Computed band gaps for a set of crystals of three elements

The table lists 7 crystals of three elements with their band gaps, calculated with PBEsol+U in VASP. The calculations used structures previously relaxed with LDA. Unlike the other columns, the mean atomic mass is fixed by the formula.

| crystal | structure | band gap (eV) | mean atomic mass (u) |
|---|---|---|---|
| ZnBe5O6 | Cm | 5.037 | 17 |
| Be5CdO6 | Cm | 2.460 | 21 |
| Ti3WO8 | Cm | 0.000 | 38 |
| BaTiO3 | cubic perovskite | 1.828 | 47 |
| HfTiO4 | P-4m2 | 2.849 | 48 |
| HfVO4 | P-4m2 | 0.198 | 49 |
| ZrHfO4 | P-4m2 | 4.248 | 56 |

In this set, the band gap and the mean atomic mass appear unrelated.